# Table of defect formation energy and maximum shift of a host atom for point defects in crystals that contain tungsten

The values in this table are calculated defect formation energy and maximum shift of a host atom for 12 point defects in crystals that contain tungsten, obtained with PET-OMat-S as implemented in UPET 0.3.1.

```
crystal	crystal structure	defect	defect formation energy (eV)	max. shift of a host atom (Å)
TaWSi2C4	P3m1	Ta vacancy, cell of 31 atoms	3.2	0.170
WMoC	P3m1	W interstitial, cell of 28 atoms	7.1	2.130
WMo2Si6	C222	W-on-Mo antisite, cell of 36 atoms	0.6	0.010
WP	WC type	W interstitial, cell of 37 atoms	8.3	0.352
WP2	Cmc2_1	P vacancy (5-fold site), cell of 35 atoms	2.7	0.111
WSiC2	P3m1	C-on-Si antisite (site 1 of 2), cell of 32 atoms	3.3	0.336
WSe2	–	W vacancy, sheet, cell of 35 atoms	2.4	0.068
TiW2	Cmmm	Ti vacancy, cell of 35 atoms	3.4	0.098
Al6Pt6W	Cm	Al vacancy (site 2 of 4), cell of 25 atoms	2.4	0.149
Hf2Nb3WN6	P3m1	Nb vacancy (site 2 of 3), cell of 47 atoms	0.8	0.068
WMoSi4	C2/m	W-on-Mo antisite, cell of 36 atoms	0.5	0.004
VWMoSi6	Fmm2	Si vacancy (next to 1 Mo, 5 Si, 3 V and 1 W), cell of 26 atoms	2.7	0.105
```

- A higher defect formation energy is, as a rule, accompanied by a larger maximum shift of a host atom.
- Compare the Ti vacancy in TiW2 and the Al vacancy in Al6Pt6W: the defect formation energy is 3.4 eV for the Ti vacancy in TiW2 and 2.4 eV for the Al vacancy in Al6Pt6W, while the maximum shift of a host atom is 0.098 Å and 0.149 Å. So the crystal with the higher defect formation energy here has the smaller maximum shift of a host atom.
- The 3 crystals that contain carbon have a mean maximum shift of a host atom of 0.879 Å, the others one of 0.107 Å.
- The maximum shift of a host atom is largest for the W interstitial in WMoC (2.130 Å) and smallest for the W-on-Mo antisite in WMoSi4 (0.004 Å).